Below are the maximum shift of a host atom and outward shift of the neighbours of 11 point defects in crystals that contain arsenic. They were calculated, not measured. The method was PBEsol, and the program was VASP.

```
crystal,crystal structure,defect,max. shift of a host atom (Å),mean outward shift of neighbours (Å)
CsAsSe2,P2_1/c,"As vacancy (site 1 of 2), cell of 31 atoms",2.233,-0.80
In4Sb3As,P-43m,"In vacancy, cell of 31 atoms",0.517,-0.46
Ga6Sb3As2P,Pm,"Ga vacancy (site 2 of 6), cell of 23 atoms",0.404,-0.34
Al4Sb2AsP,R3m,"Sb vacancy (site 1 of 2), cell of 31 atoms",0.436,-0.25
Al4AsP3,Pm,"P vacancy (site 1 of 3), cell of 31 atoms",0.421,-0.24
Al2In2AsP3,Pm,"Al-on-In antisite (next to 1 As and 3 P), cell of 32 atoms",0.141,-0.14
Al3Ga2Sb2As3,R3m,"Al-on-Sb antisite (next to 3 Al and 1 Ga), cell of 30 atoms",0.145,-0.10
In3Sb2As,P-3m1,"As-on-In antisite (next to 6 Sb), cell of 24 atoms",0.093,-0.09
Al2SbAs,P3m1,"Al-on-As antisite, cell of 36 atoms",0.086,0.04
Al2In3As3P2,R3m,"Al-on-P antisite (site 2 of 2), cell of 30 atoms",0.200,0.08
Ca2Y2As2C,P-6m2,"Ca-on-Y antisite (3-fold site), cell of 28 atoms",0.103,0.10
```

No crystal in the table exceeds the maximum shift of a host atom of the As vacancy in CsAsSe2, which is 2.233 Å. None falls below that of the Al-on-As antisite in Al2SbAs, which is 0.086 Å. The table shows a tendency. A larger maximum shift of a host atom usually comes with a smaller outward shift of the neighbours.

The Al-on-P antisite in Al2In3As3P2 does not fit this pattern when set beside the Al-on-In antisite in Al2In2AsP3. Its maximum shift of a host atom is larger, 0.200 Å against 0.141 Å. Its outward shift of the neighbours is larger, 0.08 Å against -0.14 Å. A further exception involves the Ca-on-Y antisite in Ca2Y2As2C and the Al-on-As antisite in Al2SbAs. The maximum shift of a host atom is 0.103 Å for the Ca-on-Y antisite in Ca2Y2As2C and 0.086 Å for the Al-on-As antisite in Al2SbAs. So the Ca-on-Y antisite in Ca2Y2As2C has the larger maximum shift of a host atom. Its outward shift of the neighbours of 0.10 Å is nevertheless larger than the 0.04 Å of the Al-on-As antisite in Al2SbAs.